The table lists 12 crystals of space group R-3m that contain sulfur together with their Poisson's ratio, shear modulus, lattice parameter c and elastic constant C12, calculated with PBEsol in Quantum ESPRESSO.

```
crystal  Poisson's ratio  shear modulus (GPa)  c (Å)  C12 (GPa)
CuInS2            0.4098                   13  20.87       35.2
AlAuS2            0.3420                   30  21.36       38.7
GaAuS2            0.3699                   23  21.41       40.1
ScInS2            0.2567                   32  21.94       26.4
RbScS2            0.2420                   33  22.45       27.6
YAgS2             0.3908                   18  17.80       63.7
InTlS2            0.3018                   25  21.95       38.6
LiInS2            0.2269                   36  18.31       35.9
RbBiS2            0.2610                   24  22.87       21.5
Ge2SeS            0.2019                   51  18.86       28.0
InAuS2            0.3977                   15  21.78       36.3
AuIrS2            0.3684                   39  20.62       78.3
```

The shear modulus and the Poisson's ratio tend to move in opposite directions across the table. A counterexample is provided by AuIrS2 and ScInS2. The shear modulus is 39 GPa for AuIrS2 and 32 GPa for ScInS2, so that of AuIrS2 is higher. The Poisson's ratio is 0.3684 for AuIrS2 and 0.2567 for ScInS2, so that of AuIrS2 is higher.

The tendency is also violated by AlAuS2 relative to RbBiS2. With 30 GPa, the shear modulus of AlAuS2 is higher than the 24 GPa of RbBiS2, whereas the Poisson's ratio of AlAuS2 is higher, at 0.3420 against 0.2610. The highest shear modulus in the table belongs to Ge2SeS, with 51 GPa, and the lowest to CuInS2, with 13 GPa.